# A table of minimum direct gap and ionisation energy for films that contain zirconium

Here we have 9 films that contain zirconium, and for each one the table lists the minimum direct gap and ionisation energy, all calculated with HSE06 in VASP. These calculations start from structures relaxed earlier with another method, namely PBEsol.

\begin{tabular}{lrrrr}
\hline
crystal & crystal structure & film & minimum direct gap (eV) & ionisation energy (eV) \\
\hline
ZrTiO4(100) & Pmn2\_1 & 7.8 Å & 5.47 & 8.418 \\
ZrGeO4(100) & I-4m2 & 3.8 Å & 5.02 & 8.921 \\
ZrHfO4(100) & P2\_1 & 10.1 Å & 4.96 & 8.084 \\
ZrSO(001) & P2\_13 & 11.4 Å & 2.95 & 5.338 \\
Zr3S2O4(001) & – & 8 Å, S at the surface & 2.75 & 7.257 \\
ZrTiS4(010) & P2\_1/m & 7.3 Å & 1.90 & 6.502 \\
ZrSe2(100) & P2\_1/c & 12.8 Å & 0.96 & 5.960 \\
ZrPtGe(110) & half-Heusler & 10.8 Å & 0.55 & 4.171 \\
ZrGeTe(100) & P4/nmm & 11.6 Å & 0.17 & 4.252 \\
\hline
\end{tabular}

On the whole, ionisation energy and minimum direct gap go up together, in the sense that crystals whose ionisation energy is higher mostly have a larger minimum direct gap. Take ZrTiS4(010) and ZrSO(001), though. The ionisation energy of ZrTiS4(010) is higher, 6.502 eV to 5.338 eV, but its minimum direct gap, at 1.90 eV, is smaller than the 2.95 eV of ZrSO(001). Here's one grouping: 5 crystals that contain oxygen, with a mean minimum direct gap of 4.23 eV, and the others, with a mean of 0.90 eV.